Distance to the site's neighbours and substitution energy computed for a set of tin-doped crystals

Calculations with PBE in the unnamed plane-wave code gave the distance to the site's neighbours and substitution energy of the 18 tin-doped crystals listed here.

| crystal | crystal structure | defect | mean distance to neighbours (Å) | substitution energy (eV) |
|---|---|---|---|---|
| V3Bi3N8 | Pm | Sn-doped, cell of 28 atoms | 2.0814 | 4.0 |
| MnIn2FeO6 | P-6m2 | Sn-doped, cell of 30 atoms | 2.1323 | 0.3 |
| InCuO2 | R-3m | Sn-doped, cell of 28 atoms | 2.1454 | 0.5 |
| MgZnO2 | P-4m2 | Sn-doped, cell of 32 atoms | 2.2361 | 1.6 |
| TiNb3N4 | P-6m2 | Sn-doped, cell of 32 atoms | 2.3463 | 5.7 |
| InB3Sb2P2 | R3m | Sn-doped, cell of 32 atoms | 2.4583 | 0.7 |
| Cr4AlCuS8 | F-43m | Sn-doped, cell of 28 atoms | 2.6106 | 1.4 |
| Al7As5P2 | R3m | Sn-doped, cell of 42 atoms | 2.6254 | 2.4 |
| Al3GaInAs5 | R3m | Sn-doped, cell of 40 atoms | 2.6608 | 0.9 |
| Al2Ga5As6P | R3m | Sn-doped, cell of 42 atoms | 2.6726 | 1.6 |
| SrAuAs | Cmcm | Sn-doped, +3% biaxial strain in the (10-10) plane, cell of 24 atoms | 2.7030 | 0.7 |
| K2GeAs2 | Ibam | Sn-doped, cell of 30 atoms | 2.7087 | 1.2 |
| InCuSe2 | P-4m2 | Sn-doped, cell of 32 atoms | 2.7558 | 0.9 |
| GaAs | NiAs type | Sn-doped, cell of 36 atoms | 2.8164 | 0.1 |
| Ti2Br3Cl3 | – | Sn-doped, sheet, cell of 32 atoms | 2.8583 | 1.7 |
| NbAl10Mo | R-3 | Sn-doped, cell of 48 atoms | 2.9055 | 1.0 |
| Mo2TeSe2S | – | Sn-doped, sheet, cell of 36 atoms | 2.9141 | 1.6 |
| La4BiSb3 | Pm-3m | Sn-doped, cell of 32 atoms | 3.2773 | 1.1 |

Sn-doped TiNb3N4 had the highest substitution energy in the table (5.7 eV), and Sn-doped GaAs had the lowest substitution energy (0.1 eV). Comparing substitution energy with distance to the site's neighbours for these crystals gave no clear tendency in either direction. Averaged over the 5 crystals that contain indium, the substitution energy was 0.7 eV. For the remaining crystals the mean was 1.9 eV. The defects were neutral, and their energies were for atoms exchanged with the pure elements.